## Point defects in crystals that contain barium: density of states near the Fermi level, distance to the site's neighbours and change in volume per atom

The table lists density of states near the Fermi level, distance to the site's neighbours and change in volume per atom for 9 point defects in crystals that contain barium. All values were calculated with PBEsol in the unnamed code.

| crystal | crystal structure | defect | DOS within 0.4 eV of the Fermi level (states/eV per atom) | mean distance to neighbours (Å) | change in volume (%) |
|---|---|---|---|---|---|
| Ba3LaAs2 | Immm | Ag-doped, cell of 30 atoms | 0.90 | 3.49 | 1.22 |
| BaSi2 | P6/mmm | K-doped, cell of 36 atoms | 0.54 | 3.46 | -0.30 |
| BaMo6S8 | R-3 | 8.33% Bi | 0.39 | 2.90 | 4.68 |
| BaRu2As2 | I4/mmm | Sb-doped, cell of 25 atoms | 0.41 | 2.56 | 1.52 |
| Ba2NaTa3O9 | P-3m1 | S-doped, cell of 30 atoms | 0.20 | 2.39 | 2.86 |
| Ba3TiTa2O9 | P-3m1 | S-doped, cell of 45 atoms | 0.24 | 2.32 | 2.49 |
| BaPtSi3 | I4mm | Co-doped, cell of 25 atoms | 0.33 | 2.31 | -1.65 |
| Ba2CuHgS4 | P4/mmm | Ga-doped, cell of 32 atoms | 0.11 | 2.09 | 1.18 |
| BaBiO3 | C2/m | 12.5% As | 0.05 | 1.90 | -2.65 |

For distance to the site's neighbours, Ag-doped Ba3LaAs2 leads with 3.49 Å. BaBiO3 with 12.5% As comes last with 1.90 Å. Sorting by distance to the site's neighbours roughly sorts by density of states near the Fermi level too. The crystals with a larger distance to the site's neighbours mostly show a higher density of states near the Fermi level.

Compare S-doped Ba2NaTa3O9 with Co-doped BaPtSi3. The distance to the site's neighbours of S-doped Ba2NaTa3O9 is larger, at 2.39 Å against 2.31 Å. The density of states near the Fermi level of S-doped Ba2NaTa3O9 is lower, at 0.20 states/eV per atom against 0.33 states/eV per atom. This breaks the trend. Ag-doped Ba3LaAs2 and K-doped BaSi2 have nearly the same distance to the site's neighbours: 3.49 Å and 3.46 Å. Their densities of states near the Fermi level differ clearly: 0.90 states/eV per atom and 0.54 states/eV per atom. Split the table by whether the crystals contain oxygen. The 3 that do average 2.20 Å in distance to the site's neighbours. The rest average 2.80 Å.